Listed here are 7 crystals that contain silver together with their elastic constant C44, Debye temperature and Poisson's ratio, each calculated with PBE in GPAW 26.7.0.

| crystal | C44 (GPa) | elastic Debye temperature (K) | Poisson's ratio |
|---|---|---|---|
| Co3Ag (Cu3Au type) | 108.01 | 413.2 | 0.30 |
| Cs2AlAgBr6 (Fm-3m) | 10.06 | 121.9 | 0.38 |
| ZrCu2Ag (Heusler) | 63.71 | 273.8 | 0.37 |
| KTaAg2S4 (I-42m) | 10.20 | 142.4 | 0.40 |
| Cs2AgSbBr6 (Fm-3m) | 7.07 | 131.9 | 0.34 |
| NaLi4Ag3S4 (P-43m) | 15.54 | 270.4 | 0.34 |
| LiAgS (half-Heusler) | 19.33 | 262.8 | 0.34 |

There is a general tendency for the Debye temperature to be higher in crystals whose elastic constant C44 is higher. The tendency does not hold for Cs2AlAgBr6 and Cs2AgSbBr6. Although the elastic constant C44 of Cs2AlAgBr6 is higher (10.06 GPa, compared with 7.07 GPa), its Debye temperature of 121.9 K is lower than the 131.9 K of Cs2AgSbBr6. Co3Ag shows the highest Debye temperature, 413.2 K, whereas Cs2AlAgBr6 shows the lowest, 121.9 K.